Crystals that contain germanium: calculated density and volume per atom

The table below lists the density and volume per atom of 10 crystals that contain germanium, calculated at the SevenNet-0 level with SevenNet. Unlike the other columns, the mean atomic mass was obtained from the formula rather than from the calculations.

```
crystal    structure  mean atomic mass (u)  density (g/cm³)  volume per atom (Å³)
CsGeBr3          R3m                  89.1            3.771                 39.21
EuZn2Ge2      I4/mmm                  85.6            7.012                 20.27
MnNi2Ge      Heusler                  61.2            8.358                 12.17
SiGe          P6_3mc                  50.4            3.813                 21.93
TiSiGe          C2/c                  49.5            5.425                 15.16
Ni4Si3Ge      Pmc2_1                  49.0            6.475                 12.56
Ge3P2N2           Pm                  44.0            4.404                 16.58
Sr2CrGeO6      Fm-3m                  39.6            5.644                 11.65
Ge3N4          I-43d                  39.1            5.609                 11.59
SiGe3O8          R-3                  31.2            6.062                  8.54
```

The volume per atom ranges from 8.54 Å³ for SiGe3O8 to 39.21 Å³ for CsGeBr3. The volume per atom and the mean atomic mass tend to increase together, so that crystals whose volume per atom is larger mostly show a higher mean atomic mass. Not all pairs follow the trend. For Ge3P2N2, the volume per atom is larger than for MnNi2Ge (16.58 Å³ against 12.17 Å³), while the mean atomic mass of Ge3P2N2 (44.0 u) is lower than that of MnNi2Ge (61.2 u).